### Crystals of two elements: band gap and effective hole mass

Calculated with LDA (VWN) in FLEUR MaX-R8.1, the band gap and effective hole mass of 8 crystals of two elements are set out below. Before these calculations, the crystal structures were relaxed with r2SCAN+D3(BJ).

```
crystal  structure  band gap (eV)  hole mass (mₑ)
YCl3          C2/m           4.32           1.376
MgI2     CdI2 type           3.36           0.682
HgI         I4/mmm           1.32           0.537
PbO         P4/nmm           1.21           2.612
HgI2      P4_2/nmc           0.95           0.418
WS2       P6_3/mmc           0.93           0.675
InSe          C2/m           0.85           0.261
Bi2Te3        R-3m           0.34           0.143
```

At 4.32 eV, the band gap of YCl3 is the largest in the table. The band gap of Bi2Te3, at 0.34 eV, is the smallest. On the whole, a larger band gap goes with a larger effective hole mass. MgI2 is an exception: its band gap is larger than that of PbO (3.36 eV against 1.21 eV), yet its effective hole mass is smaller (0.682 mₑ against 2.612 mₑ).